## Crystals of space group I4_1md: volume per atom and shear modulus

The table below covers 7 crystals of space group I4_1md and gives the volume per atom and shear modulus of each. LDA calculations in VASP supply every value.

```
crystal	volume per atom (Å³)	shear modulus (GPa)
SnSiO4	9.81	103.9
NbN	10.50	257.9
TaP	15.28	123.5
NbP	15.36	113.6
MoAs	15.69	93.9
WAs	15.83	90.1
TaAs	16.83	102.3
```

Crystals with a larger volume per atom mostly have a lower shear modulus. Compare TaP with SnSiO4: TaP has a larger volume per atom (15.28 Å³ against 9.81 Å³), and still its shear modulus is higher (123.5 GPa against 103.9 GPa). The shear modulus ranges from 90.1 GPa for WAs to 257.9 GPa for NbN.